Calculations with PBE+D3(BJ), performed in CP2K 2026.2, provide the maximum atomic spin moment and maximum gap near the Fermi level of the 9 point defects in crystals that contain germanium tabulated below. All calculations used structures that had previously been relaxed with PBE.

\begin{tabular}{lrrrr}
\hline
crystal & crystal structure & defect & max. spin moment of an atom (μB) & max. gap near the Fermi level (eV) \\
\hline
La3CuGeSe7 & P6\_3 & Ge-on-Se antisite (site 1 of 3), cell of 24 atoms & 1.265 & 0.3 \\
GeS2 & – & Ge vacancy, sheet, cell of 35 atoms & 0.628 & 0.6 \\
GeO2 & P4\_2/mnm & F interstitial, cell of 25 atoms & 0.695 & 1.2 \\
GeC & wurtzite & H interstitial, cell of 49 atoms & 0.511 & 1.6 \\
ZnGeO3 & R-3 & 12.5\% Ga & 0.093 & 2.0 \\
KAgGeF6 & F-43m & In-doped, cell of 36 atoms & 0.243 & 2.0 \\
Si2GeN4 & Pm & N interstitial, cell of 29 atoms & 0.453 & 2.3 \\
Si3Ge3N8 & C2 & B-doped, cell of 28 atoms & 0.117 & 2.8 \\
Si2GeO6 & C2 & Bi-doped, cell of 36 atoms & 0.266 & 2.9 \\
\hline
\end{tabular}

The maximum gap near the Fermi level and the maximum atomic spin moment show a broad tendency to run in opposite directions. Crystals with a larger maximum gap near the Fermi level mostly have a smaller maximum atomic spin moment. A counterexample is provided by Bi-doped Si2GeO6 and ZnGeO3 with 12.5% Ga. The former has the larger maximum gap near the Fermi level, 2.9 eV as opposed to 2.0 eV, but the larger maximum atomic spin moment, 0.266 μB as opposed to 0.093 μB. Averaged over the 3 crystals that contain silicon, the maximum gap near the Fermi level is 2.7 eV. The average for the other crystals is 1.3 eV. Of all crystals listed, Bi-doped Si2GeO6 shows the largest maximum gap near the Fermi level (2.9 eV). At the other end of the range stands the Ge-on-Se antisite in La3CuGeSe7, with 0.3 eV.